The following table gives the calculated surface energy and work function for each of 11 films that contain ruthenium. All values were obtained with PBE in CP2K.

```
crystal,crystal structure,film,surface energy (J/m²),work function (eV)
Ti2RuRe(110),Heusler,4.4 Å,2.6,4.51
NiRuSi4(101),P4/mmm,12.8 Å,1.0,5.04
HfRu(110),CsCl type,13.8 Å,2.3,4.37
ZrRuN2(11-20),R-3m,8.3 Å,2.8,3.96
PdRuSi4(11-20),R-3m,6.0 Å,1.2,4.71
TaAlCoRu(110),P4mm,6.6 Å,2.0,4.77
RuGe(001),P2_13,4.9 Å,1.2,4.68
RhRu(11-20),R-3m,4.0 Å,2.6,4.31
VRuO4(010),Cmmm,10.0 Å,0.8,6.36
LuRuB4(010),Pbam,11.4 Å,2.9,4.56
TiNbRu2(110),P4/mmm,8.7 Å,2.3,4.53
```

A general tendency may be observed here: the larger the work function, the lower, as a rule, the surface energy. One exception is LuRuB4(010). Its work function of 4.56 eV exceeds the 4.37 eV of HfRu(110), while its surface energy, at 2.9 J/m², is higher than that of HfRu(110), at 2.3 J/m².